## Crystals of three elements and their calculated minimum direct gaps

Calculations with FLEUR at the PBEsol level supply the minimum direct gaps of the 20 crystals of three elements assembled in the table. The crystal structures used here had previously been relaxed with r2SCAN. The column of mean atomic masses derives from the formulas and not from the calculations.

```
crystal,structure,mean atomic mass (u),minimum direct gap (eV)
K3InF6,Fm-3m,34.61,5.4
CaSnO3,R-3,41.36,3.4
ScTaO4,I-4m2,48.32,3.0
PbZrO3,Amm2,69.28,2.8
BiBrO,Pnma,101.63,2.8
K2SnCl6,P2_1/c,45.51,2.8
Lu3NbO7,Cmcm,66.35,2.8
LuTaO4,P-4m2,69.99,2.7
SnPbO3,cubic perovskite,74.78,2.4
Be2TeSe,I-42d,56.15,2.1
KInS2,R-3m,54.51,2.0
LiSnN,P6_3mc,46.55,1.8
Be4Se3O,P-43m,36.12,1.6
V2MoO8,Cmm2,29.62,1.4
HfSiC2,R3m,57.65,1.2
AlIn2P3,Imm2,58.26,1.2
BaMoS4,I4_1/a,60.25,1.1
Ca3ZnO4,Pm-3m,31.20,1.1
Cd4SeS3,P3m1,78.10,0.7
GaInN2,P3m1,53.14,0.3
```

The minimum direct gap spans the range from 0.3 eV for GaInN2 to 5.4 eV for K3InF6. No consistent connection between the minimum direct gap and the mean atomic mass emerges from these data. The 3 crystals that contain potassium have a mean minimum direct gap of 3.4 eV, compared with 1.9 eV for the remainder.